**Table of band gap, volume per atom, formation energy and density for crystals of 5 elements**

Listed below are 7 crystals of 5 elements with their band gap, volume per atom, formation energy and density, as obtained from PBEsol calculations in VASP 6.6.1.

```
crystal         structure  band gap (eV)  volume per atom (Å³)  formation energy (eV/atom)  density (g/cm³)
Y2ScAl2InN6          C2/m            0.9                 11.58                      -1.234             5.69
Ga2Tl2TeSe2S         Fmm2            0.2                 25.93                      -0.483             6.93
Cd2GeSnAsP3            Pm            0.0                 24.61                      -0.004             4.93
Ga4In4SbAs6P           Pm            0.0                 25.84                      -0.192             5.38
Ga2In4SbAs2P3          Cm            0.0                 25.76                      -0.185             5.17
Sr3LaTaAl3O12        Amm2            0.0                 11.41                      -3.122             6.22
AlGa3In2Sb3As3         P1            0.0                 27.50                      -0.157             5.31
```

Of all entries, Ga2Tl2TeSe2S has the highest density, at 6.93 g/cm³, and Cd2GeSnAsP3 the lowest, at 4.93 g/cm³. In general, a higher formation energy goes with a lower density in this table, although the relation does not hold for every pair. An exception to this tendency is Ga2Tl2TeSe2S: its formation energy is higher than that of Y2ScAl2InN6 (-0.483 eV/atom against -1.234 eV/atom), yet its density is higher (6.93 g/cm³ against 5.69 g/cm³). A mean density of 5.20 g/cm³ is obtained for the 4 crystals that contain arsenic, compared with 6.28 g/cm³ for the others. Calculated band gaps from PBEsol usually fall below the measured ones.